For 7 crystals of space group P3m1 that contain hydrogen, the following table gives the density, minimum direct gap and lattice parameter a as calculated with PBEsol in CP2K. The mean atomic mass is fixed by the formula, so it is not a calculated result like the rest.

```
crystal	density (g/cm³)	minimum direct gap (eV)	a (Å)	mean atomic mass (u)
SrAlSiH	3.2	1.41	4.220	36
CaGeBH	3.9	1.85	3.694	31
SrAlSnH	4.4	1.26	4.520	59
CaGaGeH	4.4	0.79	4.136	46
CaGaSiH	3.5	1.23	4.066	35
SrGaGeH	5.0	0.35	4.236	58
SrAlGeH	4.0	1.32	4.269	47
```

If you sort the crystals by mean atomic mass, the lattice parameter a generally climbs along with it, if not at every single step. Not all crystals follow this pattern. The mean atomic mass is higher for CaGaGeH (46 u) than for SrAlSiH (36 u), whereas the lattice parameter a of CaGaGeH (4.136 Å) is smaller than that of SrAlSiH (4.220 Å).